The table summarizes the maximum atomic spin moment, degree of spin polarisation near the Fermi level and density of states near the Fermi level computed for 6 crystals that contain iron, using the AM05 method as implemented in VASP. All calculations were carried out on structures previously relaxed with PBE.

| crystal | structure | max. spin moment of an atom (μB) | degree of spin polarisation (%) | DOS within 0.2 eV of the Fermi level (states/eV per atom) |
|---|---|---|---|---|
| CrFeAs | P-62m | 2.35 | 30.8 | 1.1 |
| FeCo3 | P4/mmm | 2.58 | 69.5 | 1.1 |
| Fe4As | P-43m | 2.26 | 38.7 | 1.1 |
| Fe4P | P-43m | 1.97 | 25.3 | 1.0 |
| Fe2CuAuBi2 | P-4m2 | 2.59 | 56.3 | 1.0 |
| FeCo | CsCl type | 2.77 | 55.6 | 0.7 |

In most cases, the maximum atomic spin moment is larger where the degree of spin polarisation near the Fermi level is higher. An exception is provided by FeCo3 and FeCo: FeCo3 has the higher degree of spin polarisation near the Fermi level (69.5 % against 55.6 %), yet its maximum atomic spin moment is smaller (2.58 μB against 2.77 μB). Among the crystals listed, FeCo3 exhibits the highest degree of spin polarisation near the Fermi level, at 69.5 %, while Fe4P exhibits the lowest, at 25.3 %.